Calculated transverse speed of sound, shear modulus, volume per atom and longitudinal speed of sound for crystals of space group C2/m

Let's start with the table. It holds the transverse speed of sound, shear modulus, volume per atom and longitudinal speed of sound of 16 crystals of space group C2/m, all computed with MACE-MPA-0 in MACE.

| crystal | transverse speed of sound (km/s) | shear modulus (GPa) | volume per atom (Å³) | longitudinal speed of sound (km/s) |
|---|---|---|---|---|
| Co3Bi2Te2 | 1.30 | 14.8 | 22.9 | 2.4 |
| CsRbCa2Y2Te6 | 1.37 | 8.0 | 40.7 | 2.5 |
| HfCu2Se3 | 1.69 | 20.0 | 21.6 | 3.1 |
| CaHfRu4Ge4 | 2.13 | 38.9 | 17.6 | 4.5 |
| KHf2TiO6 | 2.42 | 34.2 | 15.3 | 4.8 |
| MgFeS2O8 | 3.45 | 37.3 | 12.1 | 6.0 |
| Nb2Co7 | 3.04 | 83.3 | 12.3 | 6.2 |
| Ta5WN6 | 3.23 | 158.0 | 10.7 | 6.4 |
| Hf5Ti3N8 | 3.53 | 134.9 | 11.0 | 6.4 |
| Y2O3 | 3.42 | 62.0 | 14.1 | 6.5 |
| Al6PtRu5 | 3.81 | 126.7 | 13.6 | 6.6 |
| Al2Ga2SnO8 | 3.84 | 71.8 | 11.6 | 7.2 |
| LiGaSiO4 | 4.10 | 68.6 | 9.8 | 7.3 |
| Mg4HfSiO8 | 4.03 | 75.6 | 11.0 | 7.3 |
| ZrTi2MoC4 | 5.35 | 179.4 | 11.0 | 9.1 |
| AlB5O | 5.56 | 83.0 | 8.6 | 10.5 |

If you sort by transverse speed of sound, the volume per atom tends to drop as you go along. It is a tendency, not a strict rule. One pair that breaks the pattern is Al6PtRu5 and Ta5WN6. The transverse speed of sound of Al6PtRu5 is 3.81 km/s and that of Ta5WN6 is 3.23 km/s, yet the volume per atom of Al6PtRu5, 13.6 Å³, is larger than the 10.7 Å³ of Ta5WN6. Look also at Y2O3 and Nb2Co7. Here Y2O3 has the higher transverse speed of sound, 3.42 km/s against 3.04 km/s, while its volume per atom, at 14.1 Å³, is larger than that of Nb2Co7, which is 12.3 Å³. If you scan the volume per atom column, the top value belongs to CsRbCa2Y2Te6 with 40.7 Å³ and the bottom value to AlB5O with 8.6 Å³.